For 8 crystals that contain calcium, the band gap, density and mean nearest-neighbour distance shown below come from calculations with r2SCAN+D3(BJ), run in GPAW. Unlike the other columns, the mean atomic mass needs no calculation, since the formula alone fixes it.

| crystal | band gap (eV) | density (g/cm³) | mean nearest-neighbour distance (Å) | mean atomic mass (u) |
|---|---|---|---|---|
| CaBe2P2 (P-3m1) | 1.00 | 2.522 | 2.35 | 24.0 |
| CaMg2SbN (P4/mmm) | 0.49 | 4.074 | 2.41 | 44.9 |
| CaAl2 (cubic Laves) | 0.00 | 2.498 | 2.97 | 31.3 |
| Sr3Ca5 (I4/mmm) | 0.00 | 2.052 | 4.04 | 57.9 |
| Ca2N (R-3m) | 0.00 | 2.210 | 2.42 | 31.4 |
| Ca2P (R-3m) | 0.00 | 1.799 | 2.82 | 37.0 |
| CaLi2 (I4_1/amd) | 0.00 | 1.079 | 3.26 | 18.0 |
| Ca4Li5Al3 (P2/m) | 0.00 | 1.631 | 3.02 | 23.0 |

Sr3Ca5 tops the list for mean nearest-neighbour distance with 4.04 Å, while CaBe2P2 comes last with 2.35 Å. By and large, the larger the band gap, the smaller the mean nearest-neighbour distance.